### Table of calculated band gap, effective electron mass and effective hole mass: crystals of three elements

The table lists the band gap, effective electron mass and effective hole mass of 7 crystals of three elements, calculated with r2SCAN in VASP. All calculations use structures relaxed beforehand with PBEsol. We take the mean atomic mass from the formula, not from the calculations.

| crystal | band gap (eV) | electron mass (mₑ) | hole mass (mₑ) | mean atomic mass (u) |
|---|---|---|---|---|
| Mg2Te3O8 (C2/c) | 3.75 | 2.53 | 1.3 | 43 |
| LaScSe3 (P3m1) | 1.69 | 1.41 | 0.5 | 84 |
| RuAsP (Pmn2_1) | 0.51 | 0.67 | 0.9 | 69 |
| BaCO3 (Pnma) | 1.89 | 0.52 | 1.4 | 39 |
| ScInN2 (I-42d) | 2.29 | 0.46 | 1.6 | 47 |
| Si3GeO8 (R-3) | 3.56 | 0.42 | 1.6 | 24 |
| YAuTe2 (P3m1) | 0.36 | 0.06 | 0.1 | 135 |

Crystals with a larger effective hole mass mostly have a lower mean atomic mass. The tendency does not hold between ScInN2 and BaCO3: the effective hole mass is 1.6 mₑ for ScInN2 and 1.4 mₑ for BaCO3, but the mean atomic mass is 47 u for ScInN2 and 39 u for BaCO3, so ScInN2 has the higher mean atomic mass. For the 3 crystals that contain oxygen, the mean effective hole mass comes to 1.4 mₑ. The remaining crystals average 0.8 mₑ.